The following table contains the density and volume per atom of 6 crystals of space group I4/mmm. These values were obtained by calculation with revPBE, run in VASP. The mean atomic mass did not come from the calculations. It was obtained directly from the formula of each crystal.

| crystal | density (g/cm³) | mean atomic mass (u) | volume per atom (Å³) |
|---|---|---|---|
| TiAl3 | 3.31 | 32.20 | 16.2 |
| BaNi2P2 | 5.50 | 63.33 | 19.1 |
| Rb3Ba | 1.81 | 98.43 | 90.3 |
| Sn | 6.88 | 118.71 | 28.6 |
| Sb | 7.23 | 121.76 | 28.0 |
| Ta3Cu | 14.59 | 151.60 | 17.2 |

Crystals with a higher density tended to have a higher mean atomic mass as well. Compared with Rb3Ba, TiAl3 had a higher density, 3.31 g/cm³ against 1.81 g/cm³, and yet a lower mean atomic mass, 32.20 u against 98.43 u, contrary to the tendency. The lower density of Rb3Ba compared with TiAl3 came from packing, not mass. Its atoms took up more room (90.3 Å³ against 16.2 Å³), while their mean mass was in fact the higher. The density ranged from 1.81 g/cm³ for Rb3Ba to 14.59 g/cm³ for Ta3Cu.